# Comparing crystals of three elements by density, density of states near the Fermi level and volume per atom

The table below lists the density, density of states near the Fermi level and volume per atom of 14 crystals of three elements, all calculated with PBE in GPAW 26.7.0.

```
crystal                density (g/cm³)  DOS within 0.2 eV of the Fermi level (states/eV per atom)  volume per atom (Å³)
TiNb3Ru4 (Cmmm)                   9.76                                                       1.04                  15.5
CsSbP2 (Fd-3m)                    2.77                                                       0.95                  47.5
Ga2Co3Sn2 (Cm)                    8.03                                                       0.89                  16.4
Ir2SiGe (Pmn2_1)                 13.26                                                       0.51                  15.2
WMoC (R3m)                       12.94                                                       0.50                  12.5
TiWGe2 (Pmm2)                     9.83                                                       0.43                  15.9
CuPbO2 (P4/mmm)                   8.89                                                       0.35                  14.1
GaAgSi (half-Heusler)             5.95                                                       0.29                  19.1
YAgSb2 (P4/nmm)                   7.42                                                       0.29                  24.6
LiCuPb (P6_3/mmc)                 8.17                                                       0.28                  18.8
HfWSi4 (F222)                     8.76                                                       0.26                  15.0
MoSiGe (I4mm)                     7.52                                                       0.14                  14.5
W2MoSi6 (Immm)                    8.53                                                       0.09                  13.7
MgCuAs (P4/nmm)                   5.32                                                       0.07                  16.9
```

The volume per atom spans the range from 12.5 Å³ for WMoC to 47.5 Å³ for CsSbP2. On the whole, crystals with a larger volume per atom have a lower density, though the rule is not strict. The comparison of Ir2SiGe with W2MoSi6 goes against the trend. With 15.2 Å³ to 13.7 Å³, Ir2SiGe has the larger volume per atom, but with 13.26 g/cm³ to 8.53 g/cm³, its density is the higher of the two. The mean atomic mass explains why Ir2SiGe beats W2MoSi6 on density despite its larger volume per atom. At 121.29 u against 70.24 u, the heavier atoms more than make up for the room they occupy. With a volume per atom of 15.2 Å³, Ir2SiGe nearly matches HfWSi4 at 15.0 Å³, yet the two part company on density, with 13.26 g/cm³ and 8.76 g/cm³.